We calculate the band gap and formation energy of 8 crystals that contain scandium with PBE, running GPAW, and collect the results in this table. We derive the mean atomic mass from the chemical formula, not from the calculations.

| crystal | band gap (eV) | formation energy (eV/atom) | mean atomic mass (u) |
|---|---|---|---|
| Sc4AlInN6 (Pmmm) | 0.9 | -1.32 | 33.8 |
| Sc2Te2Se (P-6m2) | 0.0 | -1.20 | 84.8 |
| Y2Sc3In3N8 (Cmm2) | 1.3 | -0.98 | 48.1 |
| LuScTa2Se8 (Cm) | 0.7 | -0.92 | 101.1 |
| ScTaPb2S6 (Fm-3m) | 0.2 | -0.80 | 83.3 |
| ScHfRu2 (P4/mmm) | 0.0 | -0.68 | 106.4 |
| ScNbTe2 (P-3m1) | 0.0 | -0.62 | 98.3 |
| Lu2ScIn9 (P-3m1) | 0.0 | -0.33 | 119.0 |

The mean atomic mass and the band gap tend to move in opposite directions: a higher mean atomic mass usually comes with a smaller band gap. Compare LuScTa2Se8 with Sc2Te2Se: LuScTa2Se8 has a higher mean atomic mass (101.1 u against 84.8 u), and still its band gap is larger (0.7 eV against 0.0 eV). The mean band gap is 0.7 eV among the 3 crystals that contain indium and 0.2 eV among the others.